Here are band gap and energy above the bulk for 7 sheets that contain antimony. None of these are measured. They were calculated with rev-vdW-DF2 in Quantum ESPRESSO 7.5.

```
crystal,form,band gap (eV),energy above the bulk (J/m²)
GeSb2Te3Se,2 layers,0.000,0.48
SnBiSbSe4,single layer,0.545,0.33
BiSbTe3,3 layers,0.360,0.35
Bi3SbTe4S2,single layer,0.925,0.32
NiSb2Te4,2 layers,0.000,0.44
ScGe2SbSe5,single layer,0.803,0.38
ScSnSbTe4,single layer,0.621,0.41
```

Compare energy above the bulk and band gap. In most cases, the crystal with the higher energy above the bulk has the smaller band gap. ScGe2SbSe5 and SnBiSbSe4 are one exception. The energy above the bulk of ScGe2SbSe5 is higher (0.38 J/m² against 0.33 J/m²). But its band gap is larger (0.803 eV against 0.545 eV).

Compare also ScSnSbTe4 with BiSbTe3. The energy above the bulk is higher for ScSnSbTe4 (0.41 J/m²) than for BiSbTe3 (0.35 J/m²). The band gap of ScSnSbTe4 (0.621 eV) is nevertheless larger than that of BiSbTe3 (0.360 eV). GeSb2Te3Se has the highest energy above the bulk, at 0.48 J/m². Bi3SbTe4S2 has the lowest, at 0.32 J/m². Split the table in two. The 3 crystals that contain bismuth have a mean energy above the bulk of 0.33 J/m². The rest have a mean of 0.43 J/m².